Computed band gap and minimum optical phonon frequency for crystals that contain phosphorus

In GPAW 26.7.0, with RPBE, the band gap and minimum optical phonon frequency were calculated for 8 crystals that contain phosphorus, and the table reports the results.

```
crystal	structure	band gap (eV)	min. optical phonon at Γ (cm⁻¹)
In2SbP	P3m1	0.000	38.84
Ga2AsP	R3m	0.593	69.37
Al3As2P	P3m1	1.541	69.81
AlInP2	P3m1	1.455	79.17
Al2AsP	R3m	1.533	92.62
Al2AsP	P-4m2	1.389	123.63
AlBP2	P3m1	0.594	132.67
Al2PN	P3m1	0.000	149.18
```

The minimum optical phonon frequency gives no clear indication of the band gap here.